Computed band gap, ionisation energy and electron affinity for a set of films with (11-20) faces

This step of the workflow collects the band gap, ionisation energy and electron affinity of 14 films with (11-20) faces, each calculated with HSE06@PBE using GPAW 26.7.0. The crystal structures used here were relaxed beforehand with r2SCAN.

```
crystal          crystal structure   film  band gap (eV)  ionisation energy (eV)  electron affinity (eV)
LiBC(11-20)               P6_3/mmc  8.2 Å            1.8                     4.8                     3.0
MgPbTeSe(11-20)                R3m  6.4 Å            1.3                     5.0                     3.7
InAlSb2(11-20)                 R3m  9.0 Å            1.4                     5.0                     3.7
NaBiS2(11-20)                 R-3m  8.1 Å            2.5                     5.2                     2.7
CdPbTeS(11-20)                 R3m  6.3 Å            2.5                     5.4                     3.0
AlBN2(11-20)                   R3m  4.3 Å            2.5                     5.7                     3.3
HgPbS2(11-20)                  R3m  8.2 Å            2.2                     5.7                     3.6
GaInP2(11-20)                 P3m1  6.0 Å            1.8                     6.0                     4.2
InP(11-20)                wurtzite  4.2 Å            2.7                     6.0                     3.3
KLuS2(11-20)                  R-3m  4.0 Å            4.0                     6.1                     2.1
GaAlP2(11-20)                 P3m1  5.8 Å            1.9                     6.2                     4.3
MgHg2S3(11-20)                P3m1  4.1 Å            2.8                     6.6                     3.8
MgSe(11-20)               wurtzite  8.4 Å            3.8                     6.9                     3.1
CdHClO(11-20)               P6_3mc  7.3 Å            4.6                     8.4                     3.8
```

The highest ionisation energy in the table belongs to CdHClO(11-20) (8.4 eV), and the lowest to LiBC(11-20) (4.8 eV). The band gap mostly follows the ionisation energy, so that a higher ionisation energy tends to come with a larger band gap. NaBiS2(11-20) and GaInP2(11-20) are one counterexample. The ionisation energy of GaInP2(11-20) (6.0 eV) is higher than that of NaBiS2(11-20) (5.2 eV), but the band gap of GaInP2(11-20) (1.8 eV) is smaller than that of NaBiS2(11-20) (2.5 eV). For GaInP2(11-20) the ionisation energy is 6.0 eV, and for KLuS2(11-20) it is 6.1 eV, which is almost the same. The band gap, on the other hand, is 1.8 eV for GaInP2(11-20) and 4.0 eV for KLuS2(11-20).